## Crystals that contain oxygen, calculated mean nearest-neighbour distances

The table below lists mean nearest-neighbour distances for 7 crystals that contain oxygen, calculated with MS-PBEl in VASP 6.6.1. The mean atomic mass is not a calculated result. It follows from the formula.

| crystal | mean atomic mass (u) | mean nearest-neighbour distance (Å) |
|---|---|---|
| SiO2 (Pa-3) | 20 | 1.8264 |
| Si2N2O (Cmc2_1) | 20 | 1.6717 |
| Al2O3 (R-3c) | 20 | 1.8682 |
| ZrO2 (fluorite) | 41 | 2.2137 |
| ZrO2 (P4_2/nmc) | 41 | 2.0703 |
| NbO2 (Pa-3) | 42 | 2.0711 |
| Ta2O5 (C2/m) | 63 | 1.8779 |

Mean nearest-neighbour distance is largest for ZrO2 (fluorite) (2.2137 Å) and smallest for Si2N2O (1.6717 Å). Mean nearest-neighbour distance and mean atomic mass tend to rise together: where mean nearest-neighbour distance is larger, mean atomic mass is usually higher. ZrO2 (fluorite) and Ta2O5 do not fit this pattern. Mean nearest-neighbour distance is larger for ZrO2 (fluorite) (2.2137 Å against 1.8779 Å), while its mean atomic mass is lower (41 u against 63 u). The mean nearest-neighbour distance of Al2O3 is 1.8682 Å, close to 1.8779 Å for Ta2O5. Their mean atomic mass values, 20 u and 63 u, are clearly apart.